The table below lists minimum direct gap, mean nearest-neighbour distance and density for 12 crystals that contain nitrogen, all calculated with PBEsol in VASP.

```
crystal	structure	minimum direct gap (eV)	mean nearest-neighbour distance (Å)	density (g/cm³)
MgN2O6	Pa-3	3.78	1.35	2.282
Li2PNO2	Cmc2_1	5.78	1.70	2.632
Sc2B3N5	C2	1.72	1.61	3.692
Si3GeSeN4O	P1	3.60	1.77	3.912
Si3C3N8	R-3m	0.48	1.62	4.074
Al2GaInN4	Amm2	1.63	1.93	5.153
InSiCN	P3m1	1.55	1.90	5.590
Zr2SN2	P-3m1	1.56	2.26	5.650
YGa3N4	P-43m	1.86	2.01	5.717
ZnGa6SiN8	Pm	1.64	1.88	5.829
GaIn2AsN4	I-4	0.31	2.04	6.226
Zr3Sn3N8	Imm2	1.00	2.11	6.567
```

- Looking at the mean nearest-neighbour distance, Zr2SN2 sits at the top with 2.26 Å, while MgN2O6 is at the bottom with 1.35 Å.
- There is a clear tendency in the table for a higher density to come with a larger mean nearest-neighbour distance.
- The tendency does not hold for ZnGa6SiN8 and Al2GaInN4. The density is 5.829 g/cm³ for ZnGa6SiN8 and 5.153 g/cm³ for Al2GaInN4, while the mean nearest-neighbour distance is 1.88 Å and 1.93 Å respectively, so the mean nearest-neighbour distance of ZnGa6SiN8 is smaller.